Computed values of formation energy, maximum zone-centre phonon frequency without LO shift, mean nearest-neighbour distance and minimum optical phonon frequency for crystals that contain zinc

Calculations with PET-MAD-S 1.6 in UPET yield the formation energy, maximum zone-centre phonon frequency without LO shift, mean nearest-neighbour distance and minimum optical phonon frequency of 10 crystals that contain zinc, which the table collects.

| crystal | formation energy (eV/atom) | max. phonon at Γ, no LO shift (cm⁻¹) | mean nearest-neighbour distance (Å) | min. optical phonon at Γ (cm⁻¹) |
|---|---|---|---|---|
| ZnBe3Hg2Te6 (P3m1) | −0.3323 | 481.3 | 2.5430 | 20.8 |
| ZnSn2F6 (Immm) | −2.3765 | 441.1 | 2.1160 | −104.8 |
| MgZn2CdS4 (P3m1) | −1.1113 | 382.2 | 2.3761 | 40.1 |
| ScZn2Te3Cl (P-6m2) | −0.7117 | 351.4 | 2.7706 | −100.1 |
| Zn5TeS4 (R3m) | −0.8891 | 336.1 | 2.3562 | 40.1 |
| ZnHg2SeS2 (Cm) | −0.4680 | 298.0 | 2.4350 | 23.2 |
| ZnAu2 (cubic Laves) | 0.1323 | 245.9 | 2.8645 | −61.5 |
| ZnCdSe2 (P6_3mc) | −0.7901 | 233.2 | 2.5073 | 30.0 |
| CaZn2Sb2 (P-3m1) | −0.5755 | 181.8 | 2.7913 | 53.6 |
| SrZn2 (cubic Laves) | −0.1804 | 135.0 | 3.0451 | 51.8 |

Crystals with a larger mean nearest-neighbour distance tend to have a higher formation energy as well, though not without exception. The tendency does not hold for ScZn2Te3Cl and ZnHg2SeS2. Although ScZn2Te3Cl has a larger mean nearest-neighbour distance (2.7706 Å, compared with 2.4350 Å), its formation energy is lower: −0.7117 eV/atom against −0.4680 eV/atom.

A negative frequency in the table should be read as an imaginary one. It signals that this form of the structure is not stable. These calculations leave open whether all the crystals can be made, and a number of them exist only on paper.